Here we have 8 point defects in crystals that contain caesium, and the table gives their distance to the site's neighbours and change in volume per atom as we calculate them with LDA in VASP.

```
crystal    crystal structure                                          defect  mean distance to neighbours (Å)  change in volume (%)
CsZnBP2O8                P-1                      As-doped, cell of 26 atoms                             1.70                   1.9
CsAlO2                 Fd-3m                       N-doped, cell of 32 atoms                             1.82                   0.9
CsPt2Se3                R-3m                       P-doped, cell of 24 atoms                             2.29                  −0.2
Cs2TlFeF6              Fm-3m                      Hg-doped, cell of 40 atoms                             2.54                  −1.4
CsRb3Au4              P4/mmm                                        6.25% Cd                             3.73                   1.2
CsCl                    Cmmm  6.25% S, −3% biaxial strain in the (110) plane                             3.64                   0.5
Cs4BrCl3                Pmmm                      Se-doped, cell of 32 atoms                             3.53                   0.0
Cs2TeCl6               Fm-3m                      Bi-doped, cell of 36 atoms                             2.62                  −0.2
```

Sorting by distance to the site's neighbours doesn't sort the crystals by change in volume per atom in any clear way. Among these crystals, 3 contain chlorine. Their distance to the site's neighbours averages 3.26 Å, compared with 2.42 Å for the others. The distance to the site's neighbours runs from 1.70 Å for As-doped CsZnBP2O8 up to 3.73 Å for CsRb3Au4 with 6.25% Cd.